The following table lists 9 crystals of space group P3m1 that contain oxygen together with their net spin moment per atom and density, values that were obtained from r2SCAN calculations carried out in the unnamed code.

| crystal | net moment per atom (μB) | density (g/cm³) |
|---|---|---|
| CdNiO2 | 0.509 | 6.2 |
| Mg3MnZn2O6 | 0.417 | 4.1 |
| MgCd2CoO4 | 0.378 | 5.5 |
| MgCd2NiO4 | 0.257 | 5.6 |
| ZnCuO2 | 0.247 | 5.8 |
| LaTiO3 | 0.200 | 5.9 |
| Sr3ZrTiRuO9 | 0.133 | 5.6 |
| Mg4Zn3NiO8 | 0.125 | 4.2 |
| LaY2TiO6 | 0.100 | 5.8 |

The largest net spin moment per atom in the table is found for CdNiO2, namely 0.509 μB, and the smallest for LaY2TiO6, namely 0.100 μB. No clear relation between the density and the net spin moment per atom emerges from these results. The mean net spin moment per atom is 0.144 μB among the 3 crystals that contain titanium and 0.322 μB among those that do not.